Distance to the site's neighbours and substitution energy in a set of antimony-doped crystals

The distance to the site's neighbours and substitution energy shown here for 6 antimony-doped crystals were obtained by calculation, with PBE+D3(BJ) as the method and VASP 6.6.1 as the program.

| crystal | crystal structure | defect | mean distance to neighbours (Å) | substitution energy (eV) |
|---|---|---|---|---|
| Sn4Se3S5 | P3m1 | Sb-doped, cell of 36 atoms | 2.655 | 0.9 |
| MoSeS | P-6m2 | Sb-doped, cell of 24 atoms | 2.766 | 1.9 |
| Nb2W2Te3Se5 | P3m1 | Sb-doped, cell of 36 atoms | 2.774 | 1.2 |
| Hf2TeSe3 | P3m1 | Sb-doped, cell of 24 atoms | 2.887 | 2.4 |
| ZrHfSe2S2 | Pm | Sb-doped, cell of 24 atoms | 2.914 | 2.5 |
| ZrHfSeS3 | P3m1 | Sb-doped, cell of 36 atoms | 2.934 | 2.6 |

The substitution energy spans from 0.9 eV for Sb-doped Sn4Se3S5 up to 2.6 eV for Sb-doped ZrHfSeS3. On the whole, crystals with a larger distance to the site's neighbours also have a higher substitution energy, though the pattern is not without exceptions. One exception is Sb-doped Nb2W2Te3Se5 compared with Sb-doped MoSeS. Although the distance to the site's neighbours of Sb-doped Nb2W2Te3Se5 is larger, at 2.774 Å against 2.766 Å, its substitution energy of 1.2 eV is lower than the 1.9 eV of Sb-doped MoSeS. Here the defects are neutral, and the energies refer to exchange of atoms with the pure elements.